Crystals of space group P4/nmm and their density of states near the Fermi level, c-axis Drude plasma energy and basal-plane product of resistivity and mean free path

VASP 6.6.1 calculations with PBE supplied the density of states near the Fermi level, c-axis Drude plasma energy and basal-plane product of resistivity and mean free path of the 6 crystals of space group P4/nmm tabulated below.

| crystal | DOS within 0.2 eV of the Fermi level (states/eV per atom) | c-axis Drude plasma energy (eV) | basal-plane product of resistivity and mean free path (×10⁻¹⁶ Ω m²) |
|---|---|---|---|
| TaRe | 0.667 | 4.14 | 9.73 |
| HfCd | 0.565 | 4.03 | 14.16 |
| TiCd | 0.622 | 3.74 | 13.31 |
| TiCu | 0.625 | 3.86 | 9.90 |
| NiRu | 1.374 | 5.86 | 4.03 |
| NiPdGe | 0.178 | 3.08 | 26.54 |

Every step up in density of states near the Fermi level is a step down in basal-plane product of resistivity and mean free path, so the two orders are each other's reverse. Between NiPdGe, at 0.178 states/eV per atom, and NiRu, at 1.374 states/eV per atom, lie all other densities of states near the Fermi level of the table.